# Computed shear modulus, minimum optical phonon frequency, Poisson's ratio and Debye temperature for a set of crystals that contain arsenic

The following table holds results for 13 crystals that contain arsenic, namely their shear modulus, minimum optical phonon frequency, Poisson's ratio and Debye temperature. These were computed with PET-OMat-S in UPET 0.3.1.

| crystal | structure | shear modulus (GPa) | min. optical phonon at Γ (cm⁻¹) | Poisson's ratio | elastic Debye temperature (K) |
|---|---|---|---|---|---|
| Bi3As | Cm | 15 | 49 | 0.3250 | 135 |
| ZnAsS | Pnma | 19 | 31 | 0.2992 | 251 |
| MgSiAsP | I2_12_12_1 | 31 | 94 | 0.2916 | 383 |
| MgSnAsP | I2_12_12_1 | 25 | 74 | 0.2777 | 285 |
| GaInBAs3 | Imm2 | 39 | 58 | 0.2677 | 319 |
| Al2InAsP2 | Imm2 | 38 | 79 | 0.2670 | 376 |
| BaFe2AsP | I4mm | 44 | 89 | 0.2643 | 332 |
| Ga4SbAs2N | Pmm2 | 36 | 48 | 0.2601 | 306 |
| Al3AsP2 | Imm2 | 44 | 109 | 0.2601 | 472 |
| AlAs | Pa-3 | 37 | 82 | 0.2583 | 365 |
| Al4Sb2AsP | P1 | 34 | 53 | 0.2550 | 345 |
| B5As2N3 | Imm2 | 164 | 185 | 0.1748 | 942 |
| B4Sb2AsP | Pm | 100 | 121 | 0.1655 | 573 |

Of the crystals in the table, Bi3As has the highest Poisson's ratio, at 0.3250, and B4Sb2AsP has the lowest, at 0.1655. Across most of the table, the crystals with a higher Poisson's ratio are the ones with a lower shear modulus.

Al4Sb2AsP and GaInBAs3 are one counterexample. The Poisson's ratio of GaInBAs3 (0.2677) is higher than that of Al4Sb2AsP (0.2550), but the shear modulus of GaInBAs3 (39 GPa) is higher than that of Al4Sb2AsP (34 GPa). Another case that does not follow the tendency is BaFe2AsP compared with AlAs. With 0.2643, BaFe2AsP has the higher Poisson's ratio of the two, against 0.2583 for AlAs, but its shear modulus of 44 GPa is higher than the 37 GPa found for AlAs. If only the 3 crystals that contain boron are considered, the mean Poisson's ratio is 0.2027. The remaining crystals give a mean of 0.2758.